# Computed effective hole mass and effective electron mass of crystals that contain barium

The table lists the effective hole mass and effective electron mass of 13 crystals that contain barium, calculated at the r2SCAN level with VASP. The mean atomic mass listed in the table is derived from the composition rather than from the calculations.

```json
[
  {"crystal": "BaHI", "structure": "P4/nmm", "hole mass (mₑ)": 0.7, "electron mass (mₑ)": 0.488, "mean atomic mass (u)": 88},
  {"crystal": "BaBrF", "structure": "P4/nmm", "hole mass (mₑ)": 1.3, "electron mass (mₑ)": 0.521, "mean atomic mass (u)": 79},
  {"crystal": "BaSrAs2O6", "structure": "Cm", "hole mass (mₑ)": 0.9, "electron mass (mₑ)": 0.373, "mean atomic mass (u)": 47},
  {"crystal": "Ba3GeSe4", "structure": "P4/mmm", "hole mass (mₑ)": 0.3, "electron mass (mₑ)": 0.242, "mean atomic mass (u)": 100},
  {"crystal": "Ba2ScNbO6", "structure": "Pmm2", "hole mass (mₑ)": 1.7, "electron mass (mₑ)": 0.981, "mean atomic mass (u)": 51},
  {"crystal": "BaSrZnP2", "structure": "Cmc2_1", "hole mass (mₑ)": 0.4, "electron mass (mₑ)": 0.347, "mean atomic mass (u)": 70},
  {"crystal": "CsBaI3", "structure": "Pnma", "hole mass (mₑ)": 1.2, "electron mass (mₑ)": 1.030, "mean atomic mass (u)": 130},
  {"crystal": "BaTi2SnO7", "structure": "Imma", "hole mass (mₑ)": 0.7, "electron mass (mₑ)": 0.475, "mean atomic mass (u)": 42},
  {"crystal": "BaHfAs2O8", "structure": "P-3m1", "hole mass (mₑ)": 2.0, "electron mass (mₑ)": 0.490, "mean atomic mass (u)": 49},
  {"crystal": "Ba2HgH6", "structure": "I4/mmm", "hole mass (mₑ)": 0.3, "electron mass (mₑ)": 0.495, "mean atomic mass (u)": 53},
  {"crystal": "BaCa2PbBiSbS", "structure": "I4mm", "hole mass (mₑ)": 0.3, "electron mass (mₑ)": 0.331, "mean atomic mass (u)": 112},
  {"crystal": "BaSrHgP2", "structure": "Cmc2_1", "hole mass (mₑ)": 0.3, "electron mass (mₑ)": 0.189, "mean atomic mass (u)": 97},
  {"crystal": "BaMgZrHfO6", "structure": "I-4", "hole mass (mₑ)": 1.3, "electron mass (mₑ)": 1.129, "mean atomic mass (u)": 53}
]
```

Crystals with a larger effective electron mass tend to have a larger effective hole mass. One departure from the trend concerns CsBaI3 and BaHfAs2O8: the effective electron mass of CsBaI3 is larger (1.030 mₑ versus 0.490 mₑ), yet its effective hole mass (1.2 mₑ) is smaller than that of BaHfAs2O8 (2.0 mₑ). Another deviation is found for Ba2HgH6 relative to BaSrAs2O6. Despite a larger effective electron mass (0.495 mₑ versus 0.373 mₑ), Ba2HgH6 has an effective hole mass of 0.3 mₑ, which is smaller than the 0.9 mₑ obtained for BaSrAs2O6. Averaged over the 5 crystals that contain oxygen, the effective hole mass is 1.3 mₑ. The other crystals average 0.6 mₑ.